The table below covers 10 crystals of space group Pm. Its columns give the density and volume per atom. None of these values was measured. They come from r2SCAN calculations in VASP 6.6.1. No calculation is behind the mean atomic mass. You can read it off the formula.

```
crystal       mean atomic mass (u)  density (g/cm³)  volume per atom (Å³)
ZrHfTi2Mo2N6                 53.45              8.4                 10.59
Sc3Al3Ga2N8                  29.21              4.0                 12.04
ZrTi3Si2Ge2                  54.53              5.6                 16.12
WMoSn2O10                    48.37              5.1                 15.76
Nb2PtIrW4                   163.56             16.8                 16.15
HfRuN                        97.86             12.2                 13.27
Ni2PdPtSi4                   66.40              8.2                 13.47
Ni3IrSi4                     60.08              7.9                 12.61
Ta4NbV3C4                    84.80             11.0                 12.79
Si6Ge3Sn7                    76.09              4.7                 26.71
```

Crystals with a higher mean atomic mass tend to have a higher density as well. Si6Ge3Sn7 and ZrHfTi2Mo2N6 break the pattern. Si6Ge3Sn7 has the higher mean atomic mass, at 76.09 u against 53.45 u. Its density, 4.7 g/cm³, is lower than the 8.4 g/cm³ of ZrHfTi2Mo2N6. Look at the volume per atom: 26.71 Å³ for Si6Ge3Sn7 and 10.59 Å³ for ZrHfTi2Mo2N6. The atoms of Si6Ge3Sn7 are heavier, but they are spread over more room. Since density is mean atomic mass divided by volume per atom, Si6Ge3Sn7 comes out less dense.